# Density of states near the Fermi level and mean nearest-neighbour distance for crystals that contain bismuth

VASP 6.6.1 was used with PBE to calculate the density of states near the Fermi level and mean nearest-neighbour distance of the 13 crystals that contain bismuth tabulated below. Mean atomic masses are included for reference and are derived from the formulae, not from the calculations.

\begin{tabular}{lrrrr}
\hline
crystal & structure & DOS within 0.2 eV of the Fermi level (states/eV per atom) & mean atomic mass (u) & mean nearest-neighbour distance (Å) \\
\hline
LaRuBi2O6 & R3 & 0.505 & 75 & 2.169 \\
Sc2TaBiN4 & P-6m2 & 0.277 & 67 & 2.262 \\
GaBiN2 & R-3m & 0.069 & 77 & 2.307 \\
BiSbTe2O2 & Cmmm & 0.364 & 103 & 2.476 \\
Nb2BiSbS4 & P-3m1 & 0.247 & 81 & 2.569 \\
CoBiTe & P2/m & 0.559 & 132 & 2.584 \\
Cu3Bi2 & P-3m1 & 0.412 & 122 & 2.585 \\
In2BiP & R3m & 0.185 & 117 & 2.683 \\
GePbBiP & R3m & 0.389 & 130 & 2.726 \\
CaMnBi2 & P4/nmm & 0.680 & 128 & 3.067 \\
LaInBi & I4\_1md & 0.535 & 154 & 3.143 \\
Bi4As & I4/mmm & 0.653 & 182 & 3.221 \\
Ca4Ag2PbBi & R-3m & 0.286 & 99 & 3.245 \\
\hline
\end{tabular}

In most cases, the entries with a higher density of states near the Fermi level are also those with a higher mean atomic mass. LaRuBi2O6 and In2BiP go against this tendency. The density of states near the Fermi level of LaRuBi2O6 is higher (0.505 states/eV per atom compared with 0.185 states/eV per atom), but its mean atomic mass, at 75 u, is lower than the 117 u of In2BiP. Across the set, density of states near the Fermi level ranges from 0.069 states/eV per atom for GaBiN2 to 0.680 states/eV per atom for CaMnBi2.